# The electron affinity, band gap and ionisation energy of sheets that contain aluminium as calculated

Using GPAW 26.7.0 with LDA, the electron affinity, band gap and ionisation energy were calculated for 7 sheets that contain aluminium, and the table below presents them side by side. It should be kept in mind that the geometries come from a prior relaxation with r2SCAN+D3(BJ).

| crystal | form | electron affinity (eV) | band gap (eV) | ionisation energy (eV) |
|---|---|---|---|---|
| Al2GaTe3 | single layer | 3.28 | 1.69 | 4.970 |
| AlSe | 2 layers | 3.83 | 1.34 | 5.173 |
| AlTe | 2 layers | 3.53 | 1.67 | 5.193 |
| AlHO2 | 4 layers | 0.74 | 5.12 | 5.863 |
| AlCl3 | 2 layers | 2.32 | 5.34 | 7.655 |
| AlClO | 2 layers | 2.26 | 5.74 | 7.993 |
| ScAlCl6 | 2 layers | 4.51 | 3.65 | 8.162 |

Of all the crystals in the table, ScAlCl6 has the highest ionisation energy, at 8.162 eV, whereas Al2GaTe3 has the lowest ionisation energy, at 4.970 eV. On the whole, the band gap and the ionisation energy rise together: where the band gap is larger, the ionisation energy is mostly higher too, with some exceptions. Compare AlCl3 with ScAlCl6: AlCl3 has the larger band gap, 5.34 eV against 3.65 eV, while its ionisation energy of 7.655 eV is lower than the 8.162 eV of ScAlCl6. Averaged over the 3 crystals that contain chlorine, the ionisation energy comes to 7.937 eV. The remaining crystals give a mean of 5.300 eV.